### Table of minimum direct gap, electron affinity and mean nearest-neighbour distance for sheets that contain platinum

Using PBE+D3(BJ) as implemented in VASP, the minimum direct gap, electron affinity and mean nearest-neighbour distance of 7 sheets that contain platinum were calculated. The results are shown below.

\begin{tabular}{lrrrr}
\hline
crystal & form & minimum direct gap (eV) & electron affinity (eV) & mean nearest-neighbour distance (Å) \\
\hline
Pt3SnSe6S2 & single layer & 1.07 & 4.51 & 2.48 \\
PtO2 & turned 180°, O over a deeper O & 2.03 & 5.47 & 2.05 \\
PtSe2 & turned 180°, Se over Se & 1.05 & 4.48 & 2.52 \\
PtS2 & single layer & 1.93 & 4.52 & 2.39 \\
HfPtS4 & 2 layers & 1.20 & 5.10 & 2.43 \\
PdPtS4 & 2 layers & 0.65 & 5.25 & 2.38 \\
Pt5Se8S2 & single layer & 1.33 & 4.33 & 2.47 \\
\hline
\end{tabular}

Of all entries, PtO2 has the smallest mean nearest-neighbour distance at 2.05 Å, and PtSe2 the largest at 2.52 Å. As a rule, though with some exceptions, the crystals with the larger electron affinities have the smaller mean nearest-neighbour distances. For Pt3SnSe6S2 (electron affinity 4.51 eV, mean nearest-neighbour distance 2.48 Å) and Pt5Se8S2 (electron affinity 4.33 eV, mean nearest-neighbour distance 2.47 Å), the tendency fails: the larger electron affinity belongs to Pt3SnSe6S2, yet its mean nearest-neighbour distance is larger.